### Band gaps for a set of crystals of space group Pm that contain arsenic

Listed here are 8 crystals of space group Pm that contain arsenic with their band gaps, calculated with r2SCAN+rVV10 in VASP. Before these calculations, the structures were relaxed with PBEsol. The column for mean atomic mass is derived from the formula alone.

| crystal | band gap (eV) | mean atomic mass (u) |
|---|---|---|
| Bi2SbAs | 0.0 | 153.7 |
| GaIn3SbAs3 | 0.0 | 95.1 |
| GaIn5Sb3As3 | 0.0 | 102.8 |
| B6Sb2AsP3 | 0.6 | 39.7 |
| Ga6Sb2AsP3 | 0.3 | 69.1 |
| Al5GaAs6 | 1.7 | 54.5 |
| GaInAsN | 0.0 | 68.4 |
| AlGaIn8As10 | 0.2 | 88.2 |

- The mean band gap is 0.1 eV over the 4 crystals that contain indium and 0.7 eV over the remaining ones.
- The mean atomic mass tends to be lower in crystals whose band gap is larger.
- The tendency does not hold for AlGaIn8As10 and GaInAsN. Although the band gap of AlGaIn8As10 is larger (0.2 eV against 0.0 eV), its mean atomic mass is higher (88.2 u against 68.4 u).

Some of these crystals exist only on paper. The calculations do not show whether all of them can be made.